### Results for sheets that contain molybdenum: minimum direct gap and ionisation energy

For 6 sheets that contain molybdenum, the minimum direct gap and ionisation energy were calculated with HSE06@PBE using GPAW 26.7.0, and the results are given below. The crystal structures had been relaxed with PBE before these calculations.

| crystal | minimum direct gap (eV) | ionisation energy (eV) |
|---|---|---|
| MoO2 | 2.464 | 6.989 |
| ReMoS4 | 1.281 | 5.062 |
| MoO3 | 4.434 | 9.613 |
| Hg2MoO4 | 3.764 | 7.669 |
| MoS3 | 2.422 | 7.094 |
| WMo2S6 | 2.265 | 6.040 |

As a tendency, the ionisation energy was higher for crystals with a larger minimum direct gap. MoO2 was an exception when compared with MoS3. Its minimum direct gap was larger, 2.464 eV against 2.422 eV, and yet its ionisation energy was lower, 6.989 eV against 7.094 eV. The calculated minimum direct gap was largest for MoO3 (4.434 eV) and smallest for ReMoS4 (1.281 eV).